Maximum zone-centre phonon frequency without LO shift and volume per atom computed for a set of crystals of space group P6/mmm

Using MACE-MPA-0 in MACE, we computed the maximum zone-centre phonon frequency without LO shift and volume per atom of 15 crystals of space group P6/mmm. The table summarizes these results.

| crystal | max. phonon at Γ, no LO shift (cm⁻¹) | volume per atom (Å³) |
|---|---|---|
| CrB2 | 916.99 | 7.520 |
| TiB2 | 860.21 | 8.546 |
| WB2 | 822.45 | 8.754 |
| MoB2 | 768.30 | 8.788 |
| Ni6MoSi6 | 446.62 | 11.729 |
| YB2 | 596.86 | 11.949 |
| Cu2W | 273.96 | 13.073 |
| CoAgRu2 | 309.04 | 17.033 |
| In2Ni3Au | 222.19 | 17.217 |
| LuSi2 | 432.84 | 17.580 |
| LaRu3As2 | 258.66 | 17.766 |
| MnCoSn2 | 248.91 | 17.874 |
| YSi2 | 363.09 | 19.321 |
| BaAu5 | 125.79 | 23.854 |
| TlPb2 | 76.64 | 32.132 |

The maximum zone-centre phonon frequency without LO shift spans from 76.64 cm⁻¹ for TlPb2 to 916.99 cm⁻¹ for CrB2. We observe an inverse trend between the maximum zone-centre phonon frequency without LO shift and the volume per atom. Exceptions may occur. YSi2 and In2Ni3Au form an exception. YSi2 leads in maximum zone-centre phonon frequency without LO shift, with 363.09 cm⁻¹ against 222.19 cm⁻¹. Its volume per atom is larger nonetheless, with 19.321 Å³ against 17.217 Å³. The series CrB2 916.99 cm⁻¹, MoB2 768.30 cm⁻¹, WB2 822.45 cm⁻¹ replaces one element by its heavier group neighbours. The maximum zone-centre phonon frequency without LO shift rises at some steps and falls at others. The mean maximum zone-centre phonon frequency without LO shift is 792.96 cm⁻¹ over the 5 crystals that contain boron. It is 275.77 cm⁻¹ over the remaining crystals.